### Point defects in crystals that contain gold and their calculated density of states near the Fermi level and change in volume per atom

This entry collects the density of states near the Fermi level and change in volume per atom of 17 point defects in crystals that contain gold. The values are results of PBE calculations performed with the unnamed code.

```
crystal,crystal structure,defect,DOS within 0.4 eV of the Fermi level (states/eV per atom),change in volume (%)
Li2AuP,P6_3/mmc,"Cd-doped, cell of 32 atoms",0.14,1.65
AgAu7,Fm-3m,"Cu-doped, cell of 32 atoms",0.29,-0.89
Cu8Ag3AuSn4,Cm,"Li-doped, cell of 32 atoms",0.30,-1.04
Cu5AuSn2,Amm2,25% Pb,0.30,2.69
Ag3Au3Sn2,Amm2,"Ni-doped, cell of 32 atoms",0.33,-1.22
In3Ag2Au3Pd4,Imm2,16.7% Hg,0.34,-0.04
Au2PbP2,Cmcm,"S-doped, cell of 30 atoms",0.34,0.19
Cu3AuSn4,P2/m,"Al-doped, cell of 32 atoms",0.36,-1.38
CuAu3Sn4,P-3m1,"As-doped, cell of 32 atoms",0.37,-0.64
Cu2AuSn3,Cm,5.56% Pb,0.38,0.48
AuGe2SbTe5,P3m1,"Br-doped, cell of 36 atoms",0.38,3.94
CuAgAu3Sn3,Pm,16.7% Cd,0.41,1.63
AuPtSn2,P-3m1,"Ga-doped, cell of 36 atoms",0.42,-0.96
TiAu4,I4/m,"Mn-doped, cell of 30 atoms",0.44,-0.08
Ni2AuSn,P4/mmm,"In-doped, cell of 32 atoms",0.58,-0.07
Au4Ru,R-3m,"25% Pt, +1.5% biaxial strain in the (0001) plane",0.67,0.20
Zr2Au,I4/mmm,"Ni-doped, cell of 27 atoms",0.69,-1.16
```

The values of the density of states near the Fermi level and those of the change in volume per atom vary independently of one another, as far as this table shows. The change in volume per atom ranges from -1.38 % for Al-doped Cu3AuSn4 to 3.94 % for Br-doped AuGe2SbTe5.